### Calculated gap between filled and empty levels, defect formation energy, maximum shift of a host atom and outward shift of the neighbours of point defects in crystals that contain sulfur

Using VASP 6.6.1, we computed the gap between filled and empty levels, defect formation energy, maximum shift of a host atom and outward shift of the neighbours of 14 point defects in crystals that contain sulfur at the PBE level. The results are listed in the table.

| crystal | crystal structure | defect | gap between filled and empty levels (eV) | defect formation energy (eV) | max. shift of a host atom (Å) | mean outward shift of neighbours (Å) |
|---|---|---|---|---|---|---|
| Cd5Te4S | R3m | Cd vacancy (site 2 of 5), cell of 29 atoms | 0.00 | 2.689 | 0.296 | 0.1 |
| MgHgS2 | R3m | Mg-on-Hg antisite, cell of 28 atoms | 0.99 | -2.638 | 0.115 | -0.1 |
| MgCdS2 | P3m1 | S vacancy (next to 3 Cd and 1 Mg), cell of 35 atoms | 1.89 | 2.569 | 1.146 | -0.1 |
| Cd2SeS | R3m | Se vacancy, cell of 27 atoms | 1.31 | 2.410 | 0.637 | -0.3 |
| Cd5Se2S3 | R3m | S vacancy (site 1 of 3), cell of 29 atoms | 0.78 | 2.602 | 0.729 | -0.2 |
| NaS | P-62m | S vacancy (site 2 of 2), cell of 35 atoms | 1.17 | 0.555 | 0.355 | -0.2 |
| Bi2Sb2Te3S3 | – | Te vacancy (site 1 of 3), sheet, cell of 19 atoms | 0.31 | 1.410 | 0.591 | -0.1 |
| Zn3Cd2SeS4 | R3m | S vacancy (next to 1 Cd and 3 Zn), cell of 29 atoms | 1.37 | 2.946 | 0.774 | 0.0 |
| Hf2P2S | P-3m1 | S vacancy, cell of 29 atoms | 0.00 | 3.031 | 0.269 | 0.2 |
| Zn6SeS5 | P3m1 | S vacancy (site 5 of 5), cell of 35 atoms | 1.53 | 3.561 | 0.534 | -0.2 |
| Li8SeS3 | Pm-3m | Li-on-Se antisite, cell of 48 atoms | 0.00 | 6.492 | 0.141 | 0.1 |
| LiAuS | Fddd | Au vacancy, cell of 23 atoms | 0.00 | 1.163 | 0.167 | 0.0 |
| CsSb2S4 | P-1 | S vacancy (site 4 of 4), cell of 27 atoms | 1.33 | 1.211 | 0.382 | -0.1 |
| Zn3Cd2S5 | R3m | S vacancy (site 5 of 5), cell of 29 atoms | 1.32 | 3.414 | 0.713 | 0.0 |

For the majority of entries, a crystal whose maximum shift of a host atom is larger than that of another also has a larger gap between filled and empty levels. For the S vacancy in Cd5Se2S3 and the S vacancy in CsSb2S4 the trend is reversed: the S vacancy in Cd5Se2S3 has the larger maximum shift of a host atom of the two (0.729 Å against 0.382 Å), while its gap between filled and empty levels is smaller (0.78 eV against 1.33 eV).

Another deviation is found when the Cd vacancy in Cd5Te4S is compared with the Mg-on-Hg antisite in MgHgS2. The larger maximum shift of a host atom belongs to the Cd vacancy in Cd5Te4S (0.296 Å, compared with 0.115 Å for the Mg-on-Hg antisite in MgHgS2), but the gap between filled and empty levels of the Cd vacancy in Cd5Te4S, 0.00 eV, is smaller than that of the Mg-on-Hg antisite in MgHgS2, 0.99 eV. The mean gap between filled and empty levels is 1.41 eV among the 3 crystals that contain zinc and 0.71 eV among the remaining ones. The defects were treated as neutral, and their energies are referenced to atoms exchanged with the pure elements.